Calculations with PBE in Elk 10.4.9 gave densities of states near the Fermi level for 12 crystals of three elements. The results are listed below. Before these calculations, the structures had been relaxed with PBEsol. The mean atomic mass is not a calculated result. It follows from the formula.

| crystal | structure | DOS within 0.2 eV of the Fermi level (states/eV per atom) | mean atomic mass (u) |
|---|---|---|---|
| Li2GaAu | F-43m | 0.3 | 70.1 |
| TaW2N3 | P-6m2 | 0.4 | 98.4 |
| Ti2CoPt | P4/mmm | 1.3 | 87.4 |
| TaCo6W | P-6m2 | 1.0 | 89.8 |
| ZrHfN2 | P-6m2 | 0.3 | 74.4 |
| Ni3Pb2Se2 | R-3m | 0.6 | 106.9 |
| CaAl2Si2 | P-3m1 | 0.1 | 30.0 |
| ZrRuBi | P-62m | 0.7 | 133.8 |
| TiNbSi4 | F222 | 0.3 | 42.2 |
| HfSiC2 | Pmm2 | 0.4 | 57.6 |
| VMoH | Cm | 0.4 | 49.3 |
| BaNbO3 | cubic perovskite | 0.2 | 55.6 |

Crystals with a higher density of states near the Fermi level mostly have a higher mean atomic mass as well. Ti2CoPt does not follow this. Its density of states near the Fermi level is higher than that of Ni3Pb2Se2, 1.3 states/eV per atom against 0.6 states/eV per atom. Yet its mean atomic mass is lower: 87.4 u against 106.9 u.